### Maximum atomic spin moment and maximum gap near the Fermi level of point defects in crystals that contain selenium

Below are 7 point defects in crystals that contain selenium. Their maximum atomic spin moment and maximum gap near the Fermi level were calculated using PBE as implemented in GPAW 26.7.0. Relaxation of the structures had been done with r2SCAN ahead of these runs.

```
crystal,crystal structure,defect,max. spin moment of an atom (μB),max. gap near the Fermi level (eV)
Mg3Te2Se,I-4m2,16.7% Mn,4.16,1.65
Sc2MnSe4,spinel,"Sc vacancy, cell of 27 atoms",4.04,0.31
RbLiSe,P4/nmm,"Pt-doped, cell of 24 atoms",0.48,0.72
Mg3Se2S,I-4m2,10% Sb,0.26,1.40
Ga6Se5S,–,"As-doped, sheet, cell of 36 atoms",0.17,1.36
ZnBeSe2,R3m,"H interstitial, cell of 29 atoms",0.15,1.56
WTeSe,–,"P-doped, sheet, cell of 36 atoms",0.14,0.81
```

The values give no clear sign that maximum gap near the Fermi level and maximum atomic spin moment are connected in this set.